# Cadmium-doped crystals that contain phosphorus compared by change in volume per atom and distance to the site's neighbours

Using UPET, the change in volume per atom and distance to the site's neighbours of 8 cadmium-doped crystals that contain phosphorus were calculated with PET-MAD-S 1.6. The results are set out in the table below.

```json
[
  {"crystal": "Al5GaPN5", "crystal structure": "P3m1", "defect": "Cd-doped, cell of 36 atoms", "change in volume (%)": 2.763, "mean distance to neighbours (Å)": 2.208},
  {"crystal": "Al4GaP5", "crystal structure": "R3m", "defect": "Cd-doped, cell of 30 atoms", "change in volume (%)": 1.607, "mean distance to neighbours (Å)": 2.512},
  {"crystal": "Al2In2AsP3", "crystal structure": "Pmm2", "defect": "Cd-doped, cell of 32 atoms", "change in volume (%)": 1.319, "mean distance to neighbours (Å)": 2.558},
  {"crystal": "AlGaAsP", "crystal structure": "Pmm2", "defect": "Cd-doped, cell of 32 atoms", "change in volume (%)": 1.282, "mean distance to neighbours (Å)": 2.544},
  {"crystal": "Al2InP3", "crystal structure": "P3m1", "defect": "Cd-doped, −2.4% biaxial strain in the (0001) plane, cell of 24 atoms", "change in volume (%)": 0.230, "mean distance to neighbours (Å)": 2.484},
  {"crystal": "InP", "crystal structure": "rock salt", "defect": "Cd-doped, cell of 32 atoms", "change in volume (%)": -0.145, "mean distance to neighbours (Å)": 2.763},
  {"crystal": "AlIn3As3P", "crystal structure": "P3m1", "defect": "Cd-doped, cell of 32 atoms", "change in volume (%)": -0.148, "mean distance to neighbours (Å)": 2.571},
  {"crystal": "Al2InAsP2", "crystal structure": "Imm2", "defect": "Cd-doped, cell of 30 atoms", "change in volume (%)": -0.167, "mean distance to neighbours (Å)": 2.580}
]
```

By and large, the distance to the site's neighbours falls as the change in volume per atom rises in this table, so that a larger change in volume per atom usually means a smaller distance to the site's neighbours. An exception is Cd-doped Al2In2AsP3: its change in volume per atom is larger than that of Cd-doped Al2InP3 (1.319 % against 0.230 %), yet its distance to the site's neighbours is larger (2.558 Å against 2.484 Å).

Averaged over the 5 crystals that contain indium, the distance to the site's neighbours is 2.591 Å. Over the remaining crystals it is 2.421 Å. The largest distance to the site's neighbours in the table belongs to Cd-doped InP, at 2.763 Å, and the smallest to Cd-doped Al5GaPN5, at 2.208 Å.